# Table of films with (100) faces with mean nearest-neighbour distance and work function

Here we collect mean nearest-neighbour distance and work function of 10 films with (100) faces, each value calculated with LDA using VASP 6.6.1.

```json
[
  {"crystal": "NiCu4(100)", "crystal structure": "C2/m", "film": "7.1 Å", "mean nearest-neighbour distance (Å)": 2.4160, "work function (eV)": 5.0},
  {"crystal": "NiPt2IrSi4(100)", "crystal structure": "–", "film": "7 Å, Ni at the surface", "mean nearest-neighbour distance (Å)": 2.2905, "work function (eV)": 5.0},
  {"crystal": "CoAuPb4(100)", "crystal structure": "I422", "film": "10.3 Å", "mean nearest-neighbour distance (Å)": 2.7276, "work function (eV)": 4.1},
  {"crystal": "PtIrGe2(100)", "crystal structure": "Pmn2_1", "film": "7.3 Å", "mean nearest-neighbour distance (Å)": 2.4261, "work function (eV)": 5.0},
  {"crystal": "Al4CuRh(100)", "crystal structure": "I422", "film": "5.9 Å", "mean nearest-neighbour distance (Å)": 2.4402, "work function (eV)": 4.5},
  {"crystal": "TaW5(100)", "crystal structure": "P2/m", "film": "10.9 Å", "mean nearest-neighbour distance (Å)": 2.6159, "work function (eV)": 4.4},
  {"crystal": "IrSbS(100)", "crystal structure": "Pmn2_1", "film": "9.6 Å", "mean nearest-neighbour distance (Å)": 2.3696, "work function (eV)": 5.3},
  {"crystal": "NiPtSi2(100)", "crystal structure": "Pmn2_1", "film": "7.0 Å", "mean nearest-neighbour distance (Å)": 2.2882, "work function (eV)": 5.1},
  {"crystal": "Mg2AgSn3(100)", "crystal structure": "–", "film": "11 Å, Ag at the surface", "mean nearest-neighbour distance (Å)": 2.8137, "work function (eV)": 4.6},
  {"crystal": "TaAl2Ni(100)", "crystal structure": "I-4m2", "film": "5.6 Å", "mean nearest-neighbour distance (Å)": 2.5688, "work function (eV)": 4.5}
]
```

Mg2AgSn3(100) has the largest mean nearest-neighbour distance in the table, at 2.8137 Å, and NiPtSi2(100) the smallest, at 2.2882 Å. The table shows the work function mostly running against the mean nearest-neighbour distance: larger mean nearest-neighbour distance, smaller work function. Mg2AgSn3(100) and TaW5(100) do not fit the tendency. With the larger mean nearest-neighbour distance (2.8137 Å against 2.6159 Å), Mg2AgSn3(100) still has the larger work function (4.6 eV against 4.4 eV).